This section collects the electron affinity, band gap and ionisation energy of 11 single layers that contain selenium. Every value was obtained from PBE calculations carried out in SIESTA 5.4.2. All structures entering these calculations had previously been relaxed with PBEsol.

| crystal | electron affinity (eV) | band gap (eV) | ionisation energy (eV) |
|---|---|---|---|
| Hf2TiSe6 | 5.191 | 0.00 | 5.282 |
| ZrSe2 | 5.157 | 0.45 | 5.603 |
| Zr3PtSe8 | 5.133 | 0.28 | 5.414 |
| Zr2Hf4Se7S5 | 5.081 | 0.68 | 5.762 |
| Zr2Hf4Se11S | 5.044 | 0.50 | 5.542 |
| ZrPt3Se8 | 4.935 | 0.55 | 5.484 |
| PtSe2 | 4.358 | 1.50 | 5.856 |
| Ga3In3Se4S2 | 3.933 | 1.97 | 5.898 |
| TaNbSe2S2I4 | 3.607 | 1.41 | 5.021 |
| SnSe | 3.276 | 0.84 | 4.113 |
| PbSe | 3.046 | 1.27 | 4.319 |

The two ends of the range in band gap are marked by Ga3In3Se4S2, with 1.97 eV, and by Hf2TiSe6, with 0.00 eV. Sorting the crystals by band gap reveals a general tendency for the electron affinity to be smaller where the band gap is larger.

Comparing PtSe2 with SnSe shows a departure from the tendency: PtSe2 has the larger band gap (1.50 eV versus 0.84 eV) but the larger electron affinity (4.358 eV versus 3.276 eV). Averaged over the 5 crystals that contain zirconium, the band gap is 0.49 eV, compared with 1.17 eV for the others.